Computed density of states near the Fermi level and mean nearest-neighbour distance of crystals that contain tin

For 6 crystals that contain tin, I calculated the density of states near the Fermi level and mean nearest-neighbour distance with PBEsol, using GPAW 26.7.0. The values are collected below. Unlike the other columns, the mean atomic mass is taken from the formula rather than from any calculation.

```
crystal       structure  DOS within 0.2 eV of the Fermi level (states/eV per atom)  mean nearest-neighbour distance (Å)  mean atomic mass (u)
Si2Sn      antifluorite                                                      0.595                               2.8008                    58
CuAg2Sn            P3m1                                                      0.346                               2.7194                    99
GeSnP2            I-42d                                                      0.321                               2.4501                    63
RuSnS4             Cmmm                                                      0.563                               2.3705                    58
Cr4AlSnC2         P-6m2                                                      0.944                               2.1545                    47
VSi2SnC2           P3m1                                                      0.457                               2.0423                    42
```

The mean nearest-neighbour distance ranges from 2.0423 Å for VSi2SnC2 to 2.8008 Å for Si2Sn. There is a general tendency for the mean atomic mass to be higher in crystals whose mean nearest-neighbour distance is larger, with some departures. One departure from the trend: Si2Sn has a larger mean nearest-neighbour distance than GeSnP2 (2.8008 Å versus 2.4501 Å), while its mean atomic mass is lower (58 u versus 63 u).